Calculations with r2SCAN in VASP 6.6.1 gave the mean nearest-neighbour distance and Debye temperature of 15 crystals of two elements shown in the table.

| crystal | structure | mean nearest-neighbour distance (Å) | elastic Debye temperature (K) |
|---|---|---|---|
| CrB3 | R-3m | 1.827 | 1113.41 |
| NbO | Pm-3m | 2.109 | 667.93 |
| TaS4 | P4/mcc | 2.248 | 403.92 |
| NiSi | Pmmn | 2.333 | 519.68 |
| Al2Ru | Cmcm | 2.568 | 557.44 |
| AlPt | P2_13 | 2.604 | 351.70 |
| InAs | Pa-3 | 2.620 | 253.23 |
| RuBi2 | Pnnm | 2.732 | 264.49 |
| IrPb | NiAs type | 2.782 | 220.01 |
| ZrIr3 | Cu3Au type | 2.800 | 402.64 |
| CdPd | P4/mmm | 2.833 | 257.59 |
| NdS | rock salt | 2.887 | 300.06 |
| SrHg2 | P6/mmm | 3.104 | 139.89 |
| BaSe | rock salt | 3.336 | 216.80 |
| BaTe | rock salt | 3.543 | 178.33 |

A larger mean nearest-neighbour distance mostly goes with a lower Debye temperature. The tendency does not hold for ZrIr3 compared with InAs. Although ZrIr3 has the larger mean nearest-neighbour distance (2.800 Å, against 2.620 Å for InAs), its Debye temperature of 402.64 K is higher than the 253.23 K of InAs. A further exception is NdS, which has the larger mean nearest-neighbour distance (2.887 Å against 2.782 Å for IrPb), yet its Debye temperature is higher than that of IrPb (300.06 K against 220.01 K).